This table holds calculated band gap and maximum atomic spin moment for 8 crystals that contain barium. The calculations used HSE06 and were run in the unnamed plane-wave code. Mean atomic masses are taken from the formulas and are not calculated results.

| crystal | structure | band gap (eV) | mean atomic mass (u) | max. spin moment of an atom (μB) |
|---|---|---|---|---|
| Ba2GaFe3O8 | P3 | 3.12 | 45.7 | 3.96 |
| BaFeO3 | cubic perovskite | 0.00 | 48.2 | 3.73 |
| BaSr2Fe3O9 | P-3m1 | 0.00 | 41.6 | 3.67 |
| BaMnF6 | Fm-3m | 5.68 | 38.3 | 2.66 |
| Ba2LaRuO6 | P-1 | 2.21 | 61.1 | 1.89 |
| Ba2SrRuS6 | R-3 | 0.00 | 65.6 | 1.86 |
| Ba2SrRuSe6 | R-3 | 0.00 | 93.7 | 1.82 |
| Ba2CuP2O8 | C2/m | 3.65 | 40.6 | 0.77 |

Of the crystals in the table, Ba2GaFe3O8 has the largest maximum atomic spin moment, at 3.96 μB, and Ba2CuP2O8 has the smallest maximum atomic spin moment, at 0.77 μB. The mean atomic mass does not follow the maximum atomic spin moment in any clear way here. I split the table into the 3 crystals that contain iron and the others. The mean maximum atomic spin moment is 3.79 μB in the first group and 1.80 μB in the second.

Whether each of these crystals can actually be made is not something these calculations show, and some exist only on paper.